**Crystals that contain tantalum: minimum optical phonon frequency and mean nearest-neighbour distance**

The table below covers 11 crystals that contain tantalum. The minimum optical phonon frequency and mean nearest-neighbour distance in it were calculated with PET-MAD-S 1.6, using UPET.

```
crystal	min. optical phonon at Γ (cm⁻¹)	mean nearest-neighbour distance (Å)
TaVO5 (I4mm)	-201	1.80
Ta3WC4 (Pm-3m)	-98	2.22
Ta3NbC4 (Pmmm)	-30	2.22
TaNb6P7 (R-3m)	43	2.49
TiTa5C6 (Pmmm)	76	2.21
ZrTaNb4N6 (P3m1)	77	2.21
ZrTaCo4Si4 (Cmmm)	77	2.34
Zr2HfTa2N5 (R-3m)	78	2.23
ZrTiTa4Si12 (P2)	118	2.55
Hf3TaC4 (Pm-3m)	123	2.29
TaV2 (cubic Laves)	146	2.65
```

If you sort by minimum optical phonon frequency, you'll see that the mean nearest-neighbour distance mostly goes up along with it, so a higher minimum optical phonon frequency tends to come with a larger mean nearest-neighbour distance. Against the trend, Zr2HfTa2N5 has a higher minimum optical phonon frequency than TaNb6P7, 78 cm⁻¹ against 43 cm⁻¹, and a mean nearest-neighbour distance that is smaller, 2.23 Å against 2.49 Å. For minimum optical phonon frequency, the two ends are TaV2 at 146 cm⁻¹ and TaVO5 at -201 cm⁻¹. If you see a minus sign in front of a phonon frequency here, read it as an imaginary frequency. That is the sign that this form of the structure is not stable.